### Computed Debye temperature and mean nearest-neighbour distance of crystals of three elements

In the following table you will find 13 crystals of three elements together with their Debye temperature and mean nearest-neighbour distance. All of these numbers were calculated with PBEsol+D3 in SIESTA.

| crystal | elastic Debye temperature (K) | mean nearest-neighbour distance (Å) |
|---|---|---|
| Rb4HCl3 (P4/mmm) | 176 | 3.154 |
| Rb4ClF3 (Pm-3m) | 219 | 2.961 |
| Ca2AsCl (R-3m) | 313 | 2.884 |
| Cd4Te3S (Pmm2) | 156 | 2.649 |
| LiZnAs (half-Heusler) | 386 | 2.522 |
| ZnCdSe2 (R3m) | 198 | 2.492 |
| MgCdS2 (R3m) | 252 | 2.461 |
| Ca4H7F (P-43m) | 580 | 2.311 |
| MgGeN2 (R-3m) | 836 | 2.085 |
| Zn4SO3 (P-43m) | 386 | 2.026 |
| ZnGa2O4 (spinel) | 555 | 1.975 |
| MgGeN2 (P3m1) | 565 | 1.885 |
| MgBe2N2 (P-3m1) | 1307 | 1.845 |

I find the highest Debye temperature for MgBe2N2, 1307 K, and the lowest for Cd4Te3S, 156 K. On the whole, the mean nearest-neighbour distance is smaller where the Debye temperature is higher, though not in every case. Ca2AsCl and ZnCdSe2 go against this: with 313 K against 198 K, Ca2AsCl has the higher Debye temperature, while its mean nearest-neighbour distance (2.884 Å) is larger than that of ZnCdSe2 (2.492 Å). The 3 crystals that contain nitrogen have a mean Debye temperature of 903 K, the others one of 322 K.